Calculations with GPAW at the HSE06@PBE level yielded the ionisation energy, band gap and electron affinity reported below for 7 films that contain oxygen. Prior to these calculations, all structures were relaxed with LDA.

```
crystal,crystal structure,film,ionisation energy (eV),band gap (eV),electron affinity (eV)
ZrO2(100),P4_2/nmc,10.7 Å,6.798,5.35,1.449
MgSiO3(10-11),R-3,15.6 Å,6.894,5.15,1.740
NaCNO(11-20),R3m,5.2 Å,6.920,5.71,1.210
MgZnO2(11-20),R-3m,4.5 Å,5.645,1.98,3.665
GeO2(101),rutile,9.6 Å,8.865,2.93,5.934
ZrHfO4(001),P2_1/c,8.0 Å,7.534,5.17,2.364
MgZn3O4(11-20),P3m1,4.8 Å,7.216,3.70,3.521
```

In general, a larger electron affinity goes along with a smaller band gap in this set. Not all pairs follow the trend. For GeO2(101), the electron affinity is larger than for MgZnO2(11-20) (5.934 eV against 3.665 eV), while the band gap of GeO2(101) (2.93 eV) is larger than that of MgZnO2(11-20) (1.98 eV). Of all entries, GeO2(101) shows the largest electron affinity, 5.934 eV, and NaCNO(11-20) the smallest, 1.210 eV.